Computed Fermi velocity, density of states near the Fermi level and volume per atom of crystals of space group F-43m

Calculated Fermi velocity, density of states near the Fermi level and volume per atom are given here for 15 crystals of space group F-43m. The method is PBE, and the program is VASP.

```
crystal   mean Fermi velocity (×10⁵ m/s)  DOS within 0.2 eV of the Fermi level (states/eV per atom)  volume per atom (Å³)
Na2CdPb                            6.871                                                       0.22                 26.44
MnAlPtSn                           3.105                                                       0.55                 17.46
TaAlAgRu                           2.562                                                       0.95                 15.99
CaLiAlAg                           4.629                                                       0.58                 20.24
CuPdPtSn                           8.467                                                       0.41                 15.99
Li2AuGe                            9.568                                                       0.26                 15.16
MnAlCoSn                           2.875                                                       0.62                 15.21
TiAlAgRu                           3.652                                                       0.75                 15.31
AlAgPtRu                           3.310                                                       0.95                 15.15
CuAgPtSn                           9.336                                                       0.36                 16.83
TiCu2Ag                            3.015                                                       0.89                 14.62
Mn2CoSn                            2.091                                                       1.33                 14.39
CoNi2Pd                            2.274                                                       1.28                 12.31
GaNiCuPt                           5.326                                                       0.54                 13.24
MnCoNi2                            1.483                                                       1.44                 11.56
```

The density of states near the Fermi level is highest for MnCoNi2 (1.44 states/eV per atom). It is lowest for Na2CdPb (0.22 states/eV per atom). The table shows a tendency. As the Fermi velocity grows, the density of states near the Fermi level mostly falls. Compare AlAgPtRu with MnAlCoSn. The Fermi velocity of AlAgPtRu is higher: 3.310 ×10⁵ m/s against 2.875 ×10⁵ m/s. The density of states near the Fermi level of AlAgPtRu is higher: 0.95 states/eV per atom against 0.62 states/eV per atom.